Films with (010) faces: work function, mean nearest-neighbour distance and density of states near the Fermi level

16 films with (010) faces, work function, mean nearest-neighbour distance and density of states near the Fermi level. All values calculated with PBEsol in the unnamed plane-wave code.

```
crystal	crystal structure	film	work function (eV)	mean nearest-neighbour distance (Å)	DOS within 0.2 eV of the Fermi level (states/eV per atom)
Lu2AlGaB8(010)	Amm2	13.8 Å	4.26	1.952	0.270
TaNb2WO8(010)	Cmm2	10.5 Å	4.20	1.954	0.400
HfTi2CN2(010)	Imm2	8.7 Å	3.07	2.077	0.301
Ta2VC3(010)	Immm	4.4 Å	3.59	2.089	0.421
CoCuSi2(010)	–	11 Å, Cu at the surface	4.07	2.283	0.502
NiAs(010)	Cmc2_1	16.2 Å	4.91	2.334	0.507
MnFeCo(010)	–	8 Å, Mn at the surface	4.92	2.374	1.342
Fe2Sb3As(010)	–	13 Å, As at the surface	4.62	2.431	0.633
Pd2SiGe(010)	Pmc2_1	12.3 Å	4.37	2.435	0.422
NiCu2(010)	–	11 Å, Cu at the surface	4.89	2.458	0.782
Al3CoRhRu(010)	Amm2	4.1 Å	4.85	2.499	1.106
TiAl5Ru6(010)	Cmmm	6.3 Å	4.75	2.561	0.947
ZrTi2Si3(010)	–	12 Å, Zr at the surface	3.27	2.629	0.676
TaW6(010)	Fmmm	11.2 Å	4.86	2.696	0.670
TaW(010)	P2/m	6.8 Å	4.84	2.712	0.927
NbW(010)	Cmmm	11.3 Å	4.69	2.732	0.786
```

The table shows a tendency toward a larger work function in crystals with a higher density of states near the Fermi level. TiAl5Ru6(010) and NiAs(010) depart from this. The density of states near the Fermi level of TiAl5Ru6(010) is higher (0.947 states/eV per atom against 0.507 states/eV per atom), but its work function is smaller (4.75 eV against 4.91 eV). Compared with Pd2SiGe(010), ZrTi2Si3(010) too has the higher density of states near the Fermi level (0.676 states/eV per atom against 0.422 states/eV per atom) but a work function that is smaller (3.27 eV against 4.37 eV).